Table of density and volume per atom for crystals of space group F-43m

Calculations with PBEsol in the unnamed code gave the density and volume per atom of 17 crystals of space group F-43m. The table shows the results. The mean atomic mass is not a calculated result. It follows from the formula. Not all of these crystals may be possible to make. The calculations do not settle this, and some exist only on paper.

| crystal | density (g/cm³) | volume per atom (Å³) | mean atomic mass (u) |
|---|---|---|---|
| ZrZnNi4 | 8.71 | 12.443 | 65 |
| Ga5CuSe8 | 5.80 | 21.345 | 75 |
| BaSrZrHfO6 | 6.89 | 14.235 | 59 |
| GaW4Se8 | 9.22 | 19.917 | 111 |
| CaLaMg4 | 2.79 | 27.437 | 46 |
| Ta4GaTe4Se4 | 8.45 | 24.479 | 125 |
| GaMo4Se8 | 6.96 | 19.927 | 83 |
| Au5Sn | 15.95 | 19.144 | 184 |
| AlNiWMo | 10.85 | 13.982 | 91 |
| AlNiRu2 | 9.32 | 12.825 | 72 |
| BaSrTiNbO6 | 6.03 | 12.707 | 46 |
| TiAlIrRu | 11.12 | 13.748 | 92 |
| TiNbAlMo | 6.84 | 16.002 | 66 |
| BaSrHfNbO6 | 7.20 | 13.666 | 59 |
| Li2AgBi | 7.22 | 19.026 | 83 |
| BaSrZrNbO6 | 6.08 | 13.785 | 51 |
| AlNiAg2 | 8.65 | 14.463 | 75 |

In most cases, a higher mean atomic mass comes with a higher density. An exception is Ga5CuSe8. Its mean atomic mass of 75 u is higher than the 59 u of BaSrHfNbO6. Its density of 5.80 g/cm³ is lower than the 7.20 g/cm³ of BaSrHfNbO6. The atoms of Ga5CuSe8 are heavier than those of BaSrHfNbO6. They also take up more room, 21.345 Å³ per atom against 13.666 Å³. This is why Ga5CuSe8 is still the less dense crystal.